For each of 9 crystals with the wurtzite structure, the table gives the Debye temperature, elastic constant C33 and lattice parameter c as calculated with Stillinger-Weber in LAMMPS 22 Jul 2025.

```
crystal  elastic Debye temperature (K)  C33 (GPa)   c (Å)
GaN                              614.5        370  5.2102
ZnS                              289.4        112  6.2428
ZnSe                             266.5        103  6.5458
CdS                              331.9        123  6.7376
HgS                              202.7        108  6.7643
CdSe                             255.3        101  6.9859
HgSe                             166.0         82  7.0251
ZnTe                             206.5         82  7.0449
HgTe                             138.4         66  7.4592
```

The lattice parameter c and the elastic constant C33 tend to move in opposite directions in this set. Against this trend, CdS has an elastic constant C33 of 123 GPa, which is higher than the 112 GPa of ZnS, although its lattice parameter c of 6.7376 Å is larger than the 6.2428 Å of ZnS. Along HgS 108 GPa, HgSe 82 GPa, HgTe 66 GPa, where one element moves down its group, the elastic constant C33 falls step by step.